Calculated bulk modulus and maximum zone-centre phonon frequency without LO shift of crystals of space group Cm that contain antimony

Each of the 11 crystals of space group Cm that contain antimony in the table was calculated with PBE in the unnamed plane-wave code, and the columns give the resulting bulk modulus and maximum zone-centre phonon frequency without LO shift.

```
crystal     bulk modulus (GPa)  max. phonon at Γ, no LO shift (cm⁻¹)
GaIn2BiSb2                36.3                                 191.8
GaIn3Sb4                  38.0                                 185.1
GaIn2Sb3                  38.6                                 193.8
GaIn2Sb2As                42.8                                 225.6
GaIn2Sb2P                 45.7                                 315.9
In4SbAs2P                 46.9                                 286.6
Ga4SbAs2P                 58.4                                 331.1
Al5Sb2As2P                61.2                                 398.0
Al4SbAs2P                 64.5                                 399.7
Al6SbAs3P2                67.8                                 396.6
TaNb2Sb3                 129.7                                 230.2
```

In this table, maximum zone-centre phonon frequency without LO shift and bulk modulus tend to rise together. The tendency does not hold for Ga4SbAs2P and TaNb2Sb3. With 331.1 cm⁻¹ against 230.2 cm⁻¹, Ga4SbAs2P leads in maximum zone-centre phonon frequency without LO shift, while its bulk modulus of 58.4 GPa is lower than the 129.7 GPa of TaNb2Sb3. Of all entries, Al4SbAs2P has the highest maximum zone-centre phonon frequency without LO shift, 399.7 cm⁻¹, and GaIn3Sb4 the lowest, 185.1 cm⁻¹. Replacing one element by the next in its group lowers the maximum zone-centre phonon frequency without LO shift at each step: Al4SbAs2P 399.7 cm⁻¹, Ga4SbAs2P 331.1 cm⁻¹, In4SbAs2P 286.6 cm⁻¹. The 3 crystals that contain aluminium have a mean maximum zone-centre phonon frequency without LO shift of 398.1 cm⁻¹, the others a mean of 245.0 cm⁻¹.